For 6 films that contain titanium, the electron affinity and band gap were calculated with RPBE in GPAW, and the results are collected in the table. The geometries come from an earlier relaxation with PBE.

\begin{tabular}{lrrrr}
\hline
crystal & crystal structure & film & electron affinity (eV) & band gap (eV) \\
\hline
Ti2SO3(100) & – & 9 Å, S at the surface & 6.0 & 0.23 \\
TiSiC2(11-20) & P3m1 & 6.5 Å & 3.2 & 0.81 \\
MgTi2O5(001) & Cmcm & 10.1 Å & 3.9 & 2.07 \\
HfTiO4(001) & P2/c & 10.2 Å & 3.6 & 2.27 \\
TiO2(100) & – & 9 Å, O at the surface & 5.2 & 2.34 \\
ZrTiO4(110) & Pmc2\_1 & 7.2 Å & 4.0 & 3.31 \\
\hline
\end{tabular}

No consistent pattern links the electron affinity to the band gap in these data. Of the crystals in the table, Ti2SO3(100) has the largest electron affinity at 6.0 eV, and TiSiC2(11-20) has the smallest, at 3.2 eV.